### Calculated band gaps of crystals of three elements

The table lists the band gaps of 13 crystals of three elements, as calculated with HSE06 in VASP 6.6.1. The crystal structures had been relaxed with PBEsol before these calculations were made. The mean atomic mass is included for reference and follows from the formula rather than from the calculations.

<table>
<tr><th>crystal</th><th>mean atomic mass (u)</th><th>band gap (eV)</th></tr>
<tr><td>LiAlH4 (I4_1/a)</td><td>6</td><td>4.90</td></tr>
<tr><td>TiSi5N8 (Pm)</td><td>21</td><td>3.40</td></tr>
<tr><td>Sc2AlN3 (P2_1/m)</td><td>26</td><td>1.49</td></tr>
<tr><td>AlGa4P5 (R3m)</td><td>46</td><td>2.25</td></tr>
<tr><td>YGaN2 (P3m1)</td><td>47</td><td>2.09</td></tr>
<tr><td>HfTiO4 (I4_1/amd)</td><td>48</td><td>5.30</td></tr>
<tr><td>CrAuO2 (C2/m)</td><td>70</td><td>2.16</td></tr>
<tr><td>Cd4TeS3 (P3m1)</td><td>84</td><td>0.78</td></tr>
<tr><td>Sr3SbAs (Pm-3m)</td><td>92</td><td>0.79</td></tr>
<tr><td>KPbSb (P4/nmm)</td><td>123</td><td>0.00</td></tr>
<tr><td>HfPtSi (half-Heusler)</td><td>134</td><td>1.76</td></tr>
<tr><td>YPdBi (half-Heusler)</td><td>135</td><td>0.34</td></tr>
<tr><td>InAuSb2 (P-4m2)</td><td>139</td><td>0.00</td></tr>
</table>

Crystals with a higher mean atomic mass tend to have a smaller band gap. An exception is found in HfTiO4 and Sc2AlN3: the mean atomic mass of HfTiO4 is higher (48 u against 26 u), yet its band gap is larger (5.30 eV against 1.49 eV).